## The net spin moments per atom of crystals that contain vanadium

For 10 crystals that contain vanadium, the table gives the net spin moments per atom as calculated with PBE. The calculations were run in VASP 6.6.1. Before these calculations, the structures had been relaxed with a different method, PBEsol. The mean atomic mass is taken from the formula of each crystal and does not come from the calculations. Not every crystal considered here is necessarily one that can be made, and calculations like these do not settle the question. Some exist only on paper.

```
crystal,structure,mean atomic mass (u),net moment per atom (μB)
ZrHf2TiVN5,Imm2,61.7,0.117
LiVP3HO10,C2,19.5,0.125
Zr4TaV3C4N4,P3m1,50.2,0.128
VRuO3,R3c,40.0,0.201
V6GaGe,Pm-3,56.0,0.205
TaVO4,P-4m2,49.3,0.333
V2O3,R-3c,30.0,0.441
VS2,Pa-3,38.4,0.479
KVSe2,R3m,62.0,0.500
V2Mn2O7,C2/m,29.4,0.909
```

The largest net spin moment per atom in the table belongs to V2Mn2O7 (0.909 μB), and the smallest to ZrHf2TiVN5 (0.117 μB). There is no clear connection here between the net spin moment per atom and the mean atomic mass.